**Results for crystals of two elements: formation energy, longitudinal speed of sound, Young's modulus and bulk modulus**

Here we have 15 crystals of two elements. Their formation energy, longitudinal speed of sound, Young's modulus and bulk modulus were computed with PET-OMat-S, using UPET.

```
crystal	structure	formation energy (eV/atom)	longitudinal speed of sound (km/s)	Young's modulus (GPa)	bulk modulus (GPa)
WMo3	P4/mmm	-0.006	5.85	315.1	259.40
TaPt5	C2/m	-0.548	4.28	249.4	246.74
PdPt3	Cu3Au type	-0.035	3.89	117.8	224.67
Ti2W5	Fmmm	-0.026	4.70	209.9	224.13
TiNi3	Cu3Au type	-0.467	6.31	239.2	193.76
Cu3Mo2	P4/nmm	0.182	4.67	64.7	176.06
Fe2Co5	C2/m	0.029	5.46	168.0	174.84
Co3Cu	P4/mmm	0.089	5.56	207.8	170.54
V7Fe6	R-3m	-0.124	5.98	183.5	166.65
Ta2Cu	P4/mmm	0.686	4.05	103.8	164.69
NiSi	Pnma	-0.478	6.46	166.5	164.40
AuPd3	Cu3Au type	-0.066	3.97	105.7	161.29
VAu7	Fm-3m	0.056	3.03	46.9	131.47
LaPd3	Cu3Au type	-0.808	4.08	118.6	107.05
Mg2Ge	antifluorite	-0.270	5.73	89.5	50.96
```

Looking at the bulk modulus, WMo3 sits at the top with 259.40 GPa, while Mg2Ge is at the bottom with 50.96 GPa. There is a clear tendency in the table for a higher Young's modulus to come with a higher bulk modulus. The tendency does not hold for Co3Cu compared with PdPt3. Although the Young's modulus of Co3Cu is higher, at 207.8 GPa against 117.8 GPa, its bulk modulus of 170.54 GPa is lower than the 224.67 GPa of PdPt3.